Computed surface energy and work function for films with (10-10) faces

The following table gives surface energy and work function for 15 films with (10-10) faces. The values were obtained from PBEsol calculations performed with Quantum ESPRESSO.

| crystal | crystal structure | film | surface energy (J/m²) | work function (eV) |
|---|---|---|---|---|
| FeCo(10-10) | R-3m | 5.7 Å | 2.8 | 4.66 |
| CrTe(10-10) | NiAs type | 14.0 Å | 0.6 | 4.53 |
| Pd(10-10) | hcp | 4.7 Å | 1.6 | 5.37 |
| PtTe2(10-10) | CdI2 type | 10.5 Å | 0.7 | 4.88 |
| Ni6Cu2AuSn3(10-10) | P-3m1 | 3.6 Å | 1.7 | 4.48 |
| PdTe2(10-10) | CdI2 type | 14.0 Å | 0.6 | 4.81 |
| CoNi2Si6(10-10) | P-3m1 | 6.6 Å | 1.9 | 4.88 |
| Si2C(10-10) | P-3m1 | 8.3 Å | 1.4 | 4.87 |
| MoSiC2(10-10) | P6_3mc | 5.4 Å | 1.8 | 4.60 |
| ZnGeN2(10-10) | R-3m | 4.3 Å | 1.9 | 4.94 |
| ZrHfC2(10-10) | R-3m | 4.7 Å | 4.2 | 3.90 |
| Al(10-10) | hcp | 9.8 Å | 1.0 | 4.06 |
| Ga2InN3(10-10) | P-3m1 | 5.3 Å | 2.1 | 3.71 |
| NiAg(10-10) | R-3m | 4.7 Å | 1.5 | 4.84 |
| CuRu(10-10) | R-3m | 6.0 Å | 2.5 | 4.79 |

Within this set, the surface energy shows no consistent dependence on the work function. Among the crystals listed, Pd(10-10) has the largest work function (5.37 eV) and Ga2InN3(10-10) the smallest (3.71 eV). Although their work function is almost equal, at 4.81 eV for PdTe2(10-10) and 4.79 eV for CuRu(10-10), the two differ markedly in surface energy: 0.6 J/m² against 2.5 J/m².